**Data on work function and density of states near the Fermi level for films with (110) faces**

We report the calculated work function and density of states near the Fermi level of 15 films with (110) faces. All values come from PBE runs in GPAW. All structures had been relaxed with LDA prior to these calculations.

\begin{tabular}{lrrrr}
\hline
crystal & crystal structure & film & work function (eV) & DOS within 0.2 eV of the Fermi level (states/eV per atom) \\
\hline
Al2Ru(110) & antifluorite & 12.2 Å & 4.4 & 0.4 \\
CoOsSb4(110) & P2/m & 8.5 Å & 4.5 & 0.7 \\
HfC(110) & rock salt & 14.5 Å & 3.6 & 0.3 \\
HfTiN2(110) & P4/mmm & 8.7 Å & 2.2 & 0.4 \\
InIrBi(110) & half-Heusler & 11.4 Å & 4.3 & 0.5 \\
In(110) & fcc & 9.8 Å & 3.8 & 0.6 \\
AlRu(110) & – & 12 Å, Al at the surface & 4.7 & 0.9 \\
ZrAl2Ru3(110) & – & 12 Å, Zr at the surface & 4.3 & 0.8 \\
AlRe2B2(110) & Cmmm & 11.7 Å & 4.8 & 0.5 \\
Hf2Ta3(110) & C2/m & 8.8 Å & 4.0 & 1.3 \\
MgAl2Ru3(110) & – & 12 Å, Mg at the surface & 3.9 & 1.0 \\
TiAl2Ru3(110) & – & 12 Å, Ti at the surface & 4.7 & 0.6 \\
W2Mo(110) & Cmme & 6.4 Å & 4.3 & 1.0 \\
MnGa(110) & P4/mmm & 11.3 Å & 4.5 & 0.6 \\
Ba2SrMg3Sc3Cd3(110) & – & 8 Å, Ba at the surface & 2.8 & 1.0 \\
\hline
\end{tabular}

Across these crystals, the density of states near the Fermi level does not follow the work function in any evident way. The density of states near the Fermi level spans from 0.3 states/eV per atom for HfC(110) to 1.3 states/eV per atom for Hf2Ta3(110).